**Computed elastic constant C44 and mean nearest-neighbour distance of selected crystals of space group P-62m**

The table below gives the elastic constant C44 and mean nearest-neighbour distance of 7 crystals of space group P-62m, all calculated with PBEsol in VASP.

| crystal | C44 (GPa) | mean nearest-neighbour distance (Å) |
|---|---|---|
| TiNbSi | 112 | 2.5610 |
| Pt2Si | 101 | 2.4198 |
| CaCuP | 61 | 2.6261 |
| Pt5Mo | 44 | 2.7433 |
| InPd5 | 44 | 2.7629 |
| InAg5 | 24 | 2.8938 |
| Ba2SrCl6 | 20 | 3.0629 |

The mean nearest-neighbour distance is largest for Ba2SrCl6 and smallest for Pt2Si, the two values being 3.0629 Å and 2.4198 Å. Crystals with a larger mean nearest-neighbour distance tend to have a lower elastic constant C44, although the relation is not strict. Compared with Pt2Si, TiNbSi has the larger mean nearest-neighbour distance (2.5610 Å against 2.4198 Å) and yet the higher elastic constant C44 (112 GPa against 101 GPa).